These are calculated values, not measured ones: band gaps for 8 crystals of the CdI2 type that contain sulfur, computed with LDA (VWN) using FLEUR. The crystal structures were relaxed with r2SCAN+D3(BJ) beforehand, and these calculations use those geometries. The calculations do not produce the mean atomic mass. It is taken from the formula.

```
crystal  band gap (eV)  mean atomic mass (u)
PtS2               0.5                 86.40
SiS2               1.2                 30.74
ZrS2               0.7                 51.78
VS2                0.0                 38.35
NbS2               0.0                 52.34
TaS2               0.0                 81.69
TiS2               0.0                 37.33
HfS2               0.9                 80.87
```

The mean atomic mass does not follow the band gap in any clear way across these crystals. The series TiS2 0.0 eV, ZrS2 0.7 eV, HfS2 0.9 eV changes one element down a group, and the band gap increases at every step.